# Computed mean nearest-neighbour distance, work function and surface energy across films that contain carbon

The table lists the mean nearest-neighbour distance, work function and surface energy of 11 films that contain carbon, calculated with PBE in Quantum ESPRESSO.

```
crystal        crystal structure    film  mean nearest-neighbour distance (Å)  work function (eV)  surface energy (J/m²)
ZrHfCN(110)               P4/mmm   6.9 Å                                 2.25                 2.9                    1.5
V2C(010)                    Pbcn   5.7 Å                                 1.96                 3.5                    3.3
ZrTa2C3(010)                Pmmn   4.6 Å                                 2.18                 3.1                    1.7
Zr4CN3(11-20)               R-3m   4.9 Å                                 2.22                 3.1                    2.9
Zr6CN5(100)                 C2/m   4.9 Å                                 2.23                 2.9                    2.6
Hf2Ti2CN(010)               Cmmm   3.8 Å                                 2.14                 3.7                    2.4
YCoC2(010)                  Amm2   4.5 Å                                 1.76                 4.0                    2.2
Y3C2I(11-20)               P-3m1   3.7 Å                                 2.41                 2.2                    0.9
Nb4CN2(100)               I4/mmm   6.6 Å                                 2.13                 3.4                    1.6
TaNbC2(100)                 C2/m  15.7 Å                                 2.18                 3.6                    1.5
YNi2B2C(100)              I4/mmm   5.3 Å                                 1.83                 4.1                    2.1
```

Y3C2I(11-20) has the largest mean nearest-neighbour distance, 2.41 Å, while YCoC2(010) has the smallest, 1.76 Å. Crystals with a larger mean nearest-neighbour distance mostly have a smaller work function.

The tendency fails for Hf2Ti2CN(010) and V2C(010). Although Hf2Ti2CN(010) has the larger mean nearest-neighbour distance, 2.14 Å against 1.96 Å, its work function of 3.7 eV is larger than the 3.5 eV of V2C(010). Another case runs against the trend. TaNbC2(100) has a larger mean nearest-neighbour distance than Nb4CN2(100), 2.18 Å against 2.13 Å, but its work function of 3.6 eV is larger than the 3.4 eV of Nb4CN2(100).